UPET 0.3.1 was used with PET-MAD-S 1.6+D3(BJ) to calculate the maximum zone-centre phonon frequency without LO shift and mean nearest-neighbour distance of 9 crystals that contain sulfur. The table gives the results. The mean atomic mass is not a calculated result. It follows from the formula.

```
crystal    structure  mean atomic mass (u)  max. phonon at Γ, no LO shift (cm⁻¹)  mean nearest-neighbour distance (Å)
Hg2SeS         P-4m2                   128                                 224.0                                2.591
Hg7Se2S5       I-4m2                   123                                 255.0                                2.576
NbIrS         Pmn2_1                   106                                 388.2                                2.430
GaInSeS        P-3m1                    74                                 316.8                                2.498
In2CS           P3m1                    68                                 557.1                                2.268
GaInS2        P6_3mc                    62                                 329.0                                2.432
GaInS2          P3m1                    62                                 331.3                                2.432
ScAg2AsS4       P2/m                    58                                 297.5                                2.625
ZnAlInS4         I-4                    48                                 448.9                                2.302
```

For In2CS, the maximum zone-centre phonon frequency without LO shift is 557.1 cm⁻¹. No other crystal here reaches that. At the other end stands Hg2SeS, with 224.0 cm⁻¹. The mean nearest-neighbour distance tends to fall as the maximum zone-centre phonon frequency without LO shift rises. It is mostly smaller where the maximum zone-centre phonon frequency without LO shift is higher. Check ScAg2AsS4 and Hg2SeS for yourself. ScAg2AsS4 has the higher maximum zone-centre phonon frequency without LO shift (297.5 cm⁻¹, against 224.0 cm⁻¹ for Hg2SeS), yet its mean nearest-neighbour distance (2.625 Å) is larger than that of Hg2SeS (2.591 Å).